The mean nearest-neighbour distance and Fermi velocity of crystals that contain germanium from calculation

For each of 9 crystals that contain germanium, the table gives the mean nearest-neighbour distance and Fermi velocity as calculated with PBEsol in Quantum ESPRESSO.

| crystal | structure | mean nearest-neighbour distance (Å) | mean Fermi velocity (×10⁵ m/s) |
|---|---|---|---|
| AlCuGe | half-Heusler | 2.52 | 7.590 |
| PdSiGe | I-4m2 | 2.60 | 7.420 |
| PdPtGe2 | P4mm | 2.52 | 9.501 |
| GeSn2Pb | P3m1 | 2.72 | 4.152 |
| CaGe | Cmcm | 2.82 | 4.243 |
| NiRuGe2 | P4/mmm | 2.55 | 4.296 |
| PtGe | NiAs type | 2.58 | 7.864 |
| Zr2SiGe | Pmmm | 2.73 | 3.881 |
| Pt2Ge | I4/mmm | 2.52 | 10.391 |

The mean nearest-neighbour distance and the Fermi velocity tend to move in opposite directions in this set. Against this trend, PdSiGe has a Fermi velocity of 7.420 ×10⁵ m/s, which is higher than the 4.296 ×10⁵ m/s of NiRuGe2, although its mean nearest-neighbour distance of 2.60 Å is larger than the 2.55 Å of NiRuGe2.